## Calculated band gap and lattice parameter a for crystals of space group Im-3m that contain oxygen

This table gives the band gap and lattice parameter a of 14 crystals of space group Im-3m that contain oxygen. The values are results of calculations with PBEsol in VASP.

| crystal | band gap (eV) | a (Å) |
|---|---|---|
| Ca12SiSn3O4 | 0.0 | 9.501 |
| Ca12Si3SnO4 | 0.0 | 9.385 |
| Ba4Zr3HfO12 | 3.2 | 8.363 |
| Ba4Zr3TiO12 | 2.6 | 8.279 |
| Ba4Hf3NbO12 | 0.0 | 8.273 |
| Ba3SrSn4O12 | 0.8 | 8.234 |
| Ba4HfNb3O12 | 0.0 | 8.200 |
| BaSr3Sn4O12 | 1.1 | 8.163 |
| Ba4ZrTi3O12 | 2.0 | 8.072 |
| K3W4O12 | 0.0 | 7.791 |
| La3YTi4O12 | 0.0 | 7.781 |
| La3YFe4O12 | 0.0 | 7.578 |
| LaAl4Bi3O12 | 2.4 | 7.517 |
| LaSc3Al4O12 | 1.7 | 7.305 |

Among these crystals, the lattice parameter a of Ca12SiSn3O4 is largest, namely 9.501 Å. That of LaSc3Al4O12 is smallest, namely 7.305 Å. The table gives no sign of a clear link between the band gap and the lattice parameter a.

Band gaps from PBEsol are, as a rule, smaller than those measured.